### Calculated formation energy, Fermi velocity and lattice parameter a of crystals of space group Imm2

For 16 crystals of space group Imm2 I ran PBE calculations in GPAW. The table shows the resulting formation energy, Fermi velocity and lattice parameter a.

\begin{tabular}{lrrr}
\hline
crystal & formation energy (eV/atom) & mean Fermi velocity (×10⁵ m/s) & a (Å) \\
\hline
FePdPt & -0.16 & 4.2 & 2.75 \\
CoIrRu & 0.03 & 3.8 & 2.68 \\
TaNbBiAs & -0.07 & 3.8 & 3.62 \\
TaNbSbAs & -0.32 & 3.6 & 3.56 \\
VMoP2 & -0.76 & 3.6 & 3.19 \\
MnFePt & -0.05 & 3.4 & 2.85 \\
TaWC2 & -0.22 & 3.2 & 2.97 \\
Nb2GeSe & -0.52 & 2.8 & 3.43 \\
VCrP2 & -0.66 & 2.8 & 3.08 \\
FeCoPt & -0.08 & 2.7 & 2.68 \\
TaVAsP & -0.65 & 2.6 & 3.31 \\
NbVAsP & -0.71 & 2.5 & 3.32 \\
NbVP2 & -0.92 & 2.5 & 3.25 \\
HfVP2 & -0.92 & 2.1 & 3.26 \\
HfVAsP & -0.75 & 2.0 & 3.30 \\
TiVP2 & -0.92 & 1.8 & 3.20 \\
\hline
\end{tabular}

Of all the entries, FePdPt comes out with the highest Fermi velocity (4.2 ×10⁵ m/s), while the lowest Fermi velocity belongs to TiVP2 (1.8 ×10⁵ m/s). I see a tendency for a higher formation energy to come with a higher Fermi velocity, with a few entries that don't follow it. One case that doesn't fit is FeCoPt compared with VMoP2. The formation energy of FeCoPt is −0.08 eV/atom and that of VMoP2 is −0.76 eV/atom, but the Fermi velocity of FeCoPt (2.7 ×10⁵ m/s) is lower than the 3.6 ×10⁵ m/s of VMoP2.